A comparison of density of states near the Fermi level and mean nearest-neighbour distance for sheets that contain tin

The 10 sheets that contain tin in the table below are compared by their density of states near the Fermi level and mean nearest-neighbour distance, which were computed with VASP at the r2SCAN level.

| crystal | DOS within 0.2 eV of the Fermi level (states/eV per atom) | mean nearest-neighbour distance (Å) |
|---|---|---|
| CuSn3O4 | 0.099 | 2.054 |
| TiTaSnS6 | 0.196 | 2.426 |
| ReSnS4 | 0.141 | 2.431 |
| Ti2SnTeSe3S2 | 0.225 | 2.531 |
| TiTaSnSe6 | 0.203 | 2.552 |
| TiTaSnTe6 | 0.327 | 2.798 |
| Sn4Te5Se3 | 0.202 | 2.826 |
| MoSnTe4 | 0.634 | 2.830 |
| SiSnTe | 0.403 | 2.895 |
| ZrSnTe4 | 0.261 | 2.923 |

There is a tendency in the table for a higher density of states near the Fermi level to go together with a larger mean nearest-neighbour distance, even if not every crystal fits it. Not all crystals fit this pattern, as the case of Ti2SnTeSe3S2 and Sn4Te5Se3 shows: the density of states near the Fermi level of Ti2SnTeSe3S2 is higher (0.225 states/eV per atom against 0.202 states/eV per atom), while its mean nearest-neighbour distance is smaller (2.531 Å against 2.826 Å).